## Crystals of space group P3m1: formation energy and volume per atom

With VASP 6.6.1, the formation energy and volume per atom were computed at the PBE+D3(BJ) level for 10 crystals of space group P3m1, which are collected in the following table.

```
crystal     formation energy (eV/atom)  volume per atom (Å³)
ZrHfTe3Se                       −0.973                 27.41
Ga8P3N5                          0.080                 16.45
ZrMoTeO8                        −1.916                 16.85
Nb3VSe8                         −0.813                 20.27
NbW3Te2Se6                      −0.487                 21.23
ZrTiS4                          −1.496                 20.38
WMo3Se3S5                       −0.859                 18.17
ZrW3Se7S                        −0.696                 20.48
W4Se7S                          −0.599                 19.54
ReW2SnS8                        −0.551                 18.52
```

No clear relation between the volume per atom and the formation energy is seen in this table. A similar volume per atom does not imply a similar formation energy, as seen for ZrTiS4 (20.38 Å³, −1.496 eV/atom) and ZrW3Se7S (20.48 Å³, −0.696 eV/atom). At the upper end of the range of volume per atom lies ZrHfTe3Se with 27.41 Å³. At the lower end lies Ga8P3N5 with 16.45 Å³. Averaged over the 6 crystals that contain selenium, the volume per atom is 21.18 Å³. For the other crystals the average is 18.05 Å³.

Calculations of this kind do not show whether all of these crystals can be made. Some of them exist only on paper.